**Computed values for crystals of three elements: effective hole mass and effective electron mass**

For 16 crystals of three elements we have calculated the effective hole mass and effective electron mass with r2SCAN, using VASP, and the results are collected in the following table. The crystal structures had been relaxed beforehand with another method, r2SCAN+rVV10. The mean atomic mass in the table is not a result of the calculations. It follows directly from the formula.

<table>
<tr><th>crystal</th><th>structure</th><th>hole mass (mₑ)</th><th>mean atomic mass (u)</th><th>electron mass (mₑ)</th></tr>
<tr><td>HgPbS2</td><td>P3m1</td><td>0.692</td><td>118</td><td>0.22</td></tr>
<tr><td>Ge5Sn3Se8</td><td>P1</td><td>0.399</td><td>84</td><td>0.24</td></tr>
<tr><td>Ge3Sn5O8</td><td>P4mm</td><td>2.940</td><td>59</td><td>0.26</td></tr>
<tr><td>In2Ge2S5</td><td>P-3m1</td><td>0.638</td><td>59</td><td>0.31</td></tr>
<tr><td>CdH2O2</td><td>P-3m1</td><td>1.138</td><td>29</td><td>0.33</td></tr>
<tr><td>CdPbO2</td><td>P4mm</td><td>0.969</td><td>88</td><td>0.35</td></tr>
<tr><td>SrPbO2</td><td>Pmc2_1</td><td>0.406</td><td>82</td><td>0.36</td></tr>
<tr><td>B2PN</td><td>Amm2</td><td>0.608</td><td>17</td><td>0.41</td></tr>
<tr><td>MgPbO2</td><td>P4mm</td><td>1.253</td><td>66</td><td>0.41</td></tr>
<tr><td>PbSnS2</td><td>P3m1</td><td>0.263</td><td>98</td><td>0.54</td></tr>
<tr><td>MgSnS2</td><td>P4/nmm</td><td>1.173</td><td>52</td><td>0.62</td></tr>
<tr><td>W2Te3S</td><td>Cm</td><td>1.325</td><td>130</td><td>0.63</td></tr>
<tr><td>Mo4Te7Se</td><td>Cm</td><td>1.579</td><td>113</td><td>0.70</td></tr>
<tr><td>Sr3PbO4</td><td>Amm2</td><td>0.307</td><td>67</td><td>0.88</td></tr>
<tr><td>GeSnS3</td><td>P2_1/c</td><td>0.700</td><td>58</td><td>1.07</td></tr>
<tr><td>NiH2O2</td><td>P-3m1</td><td>1.272</td><td>19</td><td>1.57</td></tr>
</table>

One looks in vain here for a clear link between the effective electron mass and the mean atomic mass.